The density and volume per atom given below for 14 crystals of three elements were obtained from PET-OMat-S calculations performed with UPET 0.3.1. We note that the mean atomic mass follows from the composition and was not computed.

```
crystal,structure,mean atomic mass (u),density (g/cm³),volume per atom (Å³)
KNiS2,C2/c,40.48,2.86,23.486
MgAl2C2,P-3m1,20.46,2.94,11.541
Ti2S3O,Amm2,34.65,3.38,17.014
Si5Ge3Sn2,R3m,59.57,4.08,24.257
NaMnSb,P4/nmm,66.56,4.31,25.642
SiGeO4,P-42_1m,27.45,5.14,8.866
TiRuO4,Cmmm,35.49,5.45,10.807
MnCoS,half-Heusler,48.64,5.99,13.481
Cu7AgO4,C2/m,51.39,6.20,13.754
Cd3TeSe2,P-3m1,103.80,6.79,25.380
Hg2SeS,I-42d,128.05,7.37,28.845
TaCo2O4,Imma,51.83,7.41,11.616
Co4SiGe,P-6m2,56.07,8.36,11.143
ZrCrRu2,P4/mmm,86.34,9.27,15.467
```

As a rule, though not in every case, the mean atomic mass is higher for crystals whose volume per atom is larger. Ti2S3O and Co4SiGe provide a counterexample. The volume per atom of Ti2S3O is larger (17.014 Å³ against 11.143 Å³), but the mean atomic mass of Ti2S3O is lower (34.65 u against 56.07 u). Another such case involves KNiS2 and TaCo2O4. Here KNiS2 has the larger volume per atom (23.486 Å³ versus 11.616 Å³), whereas its mean atomic mass (40.48 u) is lower than that of TaCo2O4 (51.83 u). The 5 crystals that contain oxygen have a mean volume per atom of 12.411 Å³, compared with 19.916 Å³ for the remainder. The values of volume per atom span the interval between 8.866 Å³, for SiGeO4, and 28.845 Å³, for Hg2SeS.